**Computed band gap, formation energy and volume per atom for crystals of two elements**

We calculated the band gap, formation energy and volume per atom of 12 crystals of two elements with r2SCAN+D3(BJ) in VASP, and the results are listed below. Unlike the other columns, the mean atomic mass needs no calculation: it comes straight from the formula.

| crystal | band gap (eV) | formation energy (eV/atom) | volume per atom (Å³) | mean atomic mass (u) |
|---|---|---|---|---|
| PtPb2 (P31m) | 0.0 | -0.195 | 25.33 | 203.16 |
| RbAu5 (P6/mmm) | 0.0 | -0.195 | 21.58 | 178.39 |
| PI5 (P4/nmm) | 0.0 | -0.183 | 39.97 | 110.91 |
| SrTe (rock salt) | 2.1 | -2.058 | 37.06 | 107.61 |
| AlTe (R-3m) | 1.3 | -0.425 | 31.33 | 77.29 |
| CuSe (P4/nmm) | 0.0 | -0.108 | 18.61 | 71.26 |
| PBr2 (P-1) | 2.2 | -0.525 | 30.99 | 63.59 |
| AlSe (C2/m) | 1.5 | -0.754 | 26.20 | 52.98 |
| MgSe (rock salt) | 2.5 | -1.493 | 19.97 | 51.64 |
| CuO2 (Cmcm) | 0.0 | -0.114 | 9.07 | 31.85 |
| BeCl2 (CdI2 type) | 6.5 | -1.395 | 17.22 | 26.64 |
| BeS (NiAs type) | 1.8 | -0.719 | 12.15 | 20.54 |

- Looking down the volume per atom column, the largest value belongs to PI5 (39.97 Å³) and the smallest to CuO2 (9.07 Å³).
- If you sort the crystals by mean atomic mass, the volume per atom generally climbs along with it, if not at every single step.
- Not all crystals follow this pattern. The mean atomic mass is higher for PtPb2 (203.16 u) than for SrTe (107.61 u), whereas the volume per atom of PtPb2 (25.33 Å³) is smaller than that of SrTe (37.06 Å³).